**Table of density of states near the Fermi level and work function for films with (010) faces**

The table lists the density of states near the Fermi level and work function of 7 films with (010) faces, calculated with r2SCAN+rVV10 in the unnamed plane-wave code. These calculations use structures previously relaxed with PBE.

```
crystal,crystal structure,film,DOS within 0.2 eV of the Fermi level (states/eV per atom),work function (eV)
NiPtRu2(010),C2/m,4.0 Å,2.015,4.9
Ni3RuN(010),C2/m,11.8 Å,0.900,5.0
Fe3CoNiPd(010),Amm2,7.4 Å,0.830,4.6
Fe2CoNi(010),Cm,3.8 Å,0.773,4.1
NbSn2(010),Fddd,9.9 Å,0.628,4.0
Ni2SiGe(010),Pmc2_1,5.7 Å,0.615,4.5
Pt3Te2Se4(010),C2/m,3.9 Å,0.156,5.4
```

These results do not tie the density of states near the Fermi level to the work function in any consistent way. At 2.015 states/eV per atom, the density of states near the Fermi level of NiPtRu2(010) is the highest in the set. Pt3Te2Se4(010) has the lowest, 0.156 states/eV per atom.